We calculate the electron affinity, ionisation energy and minimum direct gap of 12 films with (100) faces with LDA in CP2K 2026.2 and collect the values in the table below. Before these calculations, HSE06 relaxes the crystal structures.

```
crystal	crystal structure	film	electron affinity (eV)	ionisation energy (eV)	minimum direct gap (eV)
GeSn4Te5(100)	I4	4.9 Å	4.1	4.7	0.573
Cd2SiSnP4(100)	I-4	8.6 Å	4.4	5.2	0.893
Cd3Hg2SeS4(100)	I-4m2	8.3 Å	4.8	5.7	0.922
AlAgHg2S4(100)	I-42m	14.4 Å	5.4	6.3	0.952
Ga2In3P5(100)	I-4m2	4.0 Å	4.2	5.5	1.338
Zn4CdTeSe4(100)	Imm2	8.2 Å	4.1	5.5	1.443
Bi2SO2(100)	Pnnm	3.8 Å	3.8	5.2	1.476
Zn2GaNO2(100)	Cmc2_1	4.8 Å	4.1	5.8	1.662
Ag2SnSeS2(100)	Cmc2_1	6.1 Å	4.4	5.9	1.735
ZnAlNO(100)	Pca2_1	11.0 Å	4.1	5.8	1.792
Pb3O4(100)	Pbam	6.8 Å	4.9	6.7	1.908
Mg2CdSeS2(100)	Cmc2_1	12.3 Å	3.9	6.2	2.296
```

GeSn4Te5(100) shows the lowest ionisation energy, 4.7 eV, and Pb3O4(100) the highest, 6.7 eV. A higher ionisation energy tends to go with a larger minimum direct gap.

Cd3Hg2SeS4(100) and Bi2SO2(100) go against this tendency: Cd3Hg2SeS4(100) has the higher ionisation energy (5.7 eV against 5.2 eV), yet its minimum direct gap is smaller (0.922 eV against 1.476 eV). AlAgHg2S4(100) and Zn2GaNO2(100) also break the tendency: AlAgHg2S4(100) has the higher ionisation energy (6.3 eV against 5.8 eV), yet its minimum direct gap is smaller than that of Zn2GaNO2(100) (0.952 eV against 1.662 eV). The 3 crystals that contain tin have a mean ionisation energy of 5.3 eV, the others one of 5.9 eV.